Calculated elastic constant C13 and elastic constant C44 for crystals that contain boron

In this exercise we look at 11 crystals that contain boron. Their elastic constant C13 and elastic constant C44 were calculated with MACE-MPA-0, using MACE 0.3.16, and are listed in the table.

| crystal | structure | C13 (GPa) | C44 (GPa) |
|---|---|---|---|
| Hf5B4N | R-3m | 136 | 138.65 |
| ScBN2 | P4/mmm | 138 | 107.65 |
| Ni6BC2 | P-62m | 201 | 101.38 |
| ThB2C | R-3m | 122 | 62.52 |
| MgHfB2O6 | R-3 | 64 | 59.96 |
| Zr2InB | P6_3/mmc | 70 | 54.59 |
| Hf4Cr2BN | P-3m1 | 54 | 35.74 |
| Ga4BSb2As3 | R3m | 35 | 27.16 |
| Ga2InBSb4 | P3m1 | 33 | 20.28 |
| In3B2As3P2 | R3m | 45 | 15.13 |
| In2BAsP2 | I-4m2 | 68 | 14.67 |

For the elastic constant C44, the extremes are Hf5B4N at 138.65 GPa and In2BAsP2 at 14.67 GPa. On the whole, the elastic constant C13 is higher where the elastic constant C44 is higher. The tendency does not hold for Ga4BSb2As3 and In2BAsP2: Ga4BSb2As3 has the higher elastic constant C44, 27.16 GPa against 14.67 GPa, but a lower elastic constant C13, 35 GPa against 68 GPa. A second exception involves Hf5B4N and Ni6BC2. Hf5B4N has the higher elastic constant C44 (138.65 GPa against 101.38 GPa), yet its elastic constant C13 of 136 GPa is lower than the 201 GPa found for Ni6BC2. The 3 crystals that contain arsenic have a mean elastic constant C44 of 18.99 GPa. For the others, the mean is 72.60 GPa.